**Crystals with the zinc-blende structure: band gaps**

The table below gives the band gaps of 7 crystals with the zinc-blende structure, calculated with HSE06 in VASP 6.6.1. The structures used here had already been relaxed with another method, PBEsol. The mean atomic mass in the table is not a calculated result. It follows directly from the chemical formula.

```
crystal  mean atomic mass (u)  band gap (eV)
SiC                      20.0          2.269
ZnS                      48.7          3.497
GaP                      50.3          2.274
SnC                      65.4          1.672
ZnSe                     72.2          2.497
SiSn                     73.4          1.120
CuI                      95.2          2.727
```

The mean atomic mass and the band gap of these crystals do not follow each other in any clear way. The band gap runs from 1.120 eV for SiSn up to 3.497 eV for ZnS. A similar mean atomic mass does not mean a similar band gap. For ZnSe the values are 72.2 u and 2.497 eV, for SiSn they are 73.4 u and 1.120 eV.